# Worked example: elastic constant C33 and volume per atom of crystals of space group P3m1

The elastic constant C33 and volume per atom of 11 crystals of space group P3m1 appear in the table that follows. They come from calculations with PET-OMat-S, carried out in UPET.

| crystal | C33 (GPa) | volume per atom (Å³) |
|---|---|---|
| HfTaVN3 | 357 | 10.5 |
| ZrNb3Mo2C3 | 354 | 14.1 |
| CdCu3O4 | 191 | 12.8 |
| In2Cu2Au | 172 | 18.5 |
| Al2GaSb2As | 108 | 27.8 |
| CuHgSeS | 96 | 23.6 |
| Si6Ge7Pb2C | 91 | 22.7 |
| Si4SnPbC4 | 76 | 15.1 |
| Hg6Te3Se2S | 64 | 33.2 |
| Hg2TeSe | 63 | 33.9 |
| LaBiS3 | 60 | 26.5 |

As a general tendency, where the volume per atom is larger, the elastic constant C33 is lower. This does not hold for every pair. Although the volume per atom of Al2GaSb2As (27.8 Å³) is larger than that of Si4SnPbC4 (15.1 Å³), the elastic constant C33 of Al2GaSb2As is higher: 108 GPa against 76 GPa. Splitting the table, the mean elastic constant C33 is 73 GPa for the 3 crystals that contain sulfur and 176 GPa for the remaining ones.

We cannot tell from such calculations whether every crystal here can be made, and some are known only on paper.